Calculations with PBE, performed in VASP, yield the density and volume per atom of the 19 crystals of space group Cmce listed below. The mean atomic mass given in the table is not a result of the calculations but follows directly from the chemical formula.

```
crystal  density (g/cm³)  volume per atom (Å³)  mean atomic mass (u)
K                    0.8                  76.5                    39
Te                   5.7                  37.0                   128
Sn                   6.6                  29.9                   119
Mg                   1.7                  24.4                    24
Hf                  12.9                  23.1                   178
Al                   2.2                  20.5                    27
Ta                  15.7                  19.2                   181
SnO                  5.9                  19.0                    67
Au                  17.3                  18.9                   197
Ag                   9.5                  18.8                   108
Mo                   8.7                  18.4                    96
W                   17.9                  17.1                   184
Si                   2.8                  16.9                    28
Pt                  19.9                  16.2                   195
Re                  19.3                  16.0                   186
Cu                   8.8                  12.0                    64
Ni                   8.5                  11.4                    59
B                    2.8                   6.4                    11
C                    3.3                   6.0                    12
```

Crystals with a higher mean atomic mass tend to have a higher density as well. An exception is Te compared with Cu. Although Te has the higher mean atomic mass, 128 u against 64 u, its density of 5.7 g/cm³ is lower than the 8.8 g/cm³ of Cu. That Te is less dense than Cu, even with heavier atoms, is explained by the volumes per atom: 37.0 Å³ for Te and 12.0 Å³ for Cu. The density ranges from 0.8 g/cm³ for K to 19.9 g/cm³ for Pt.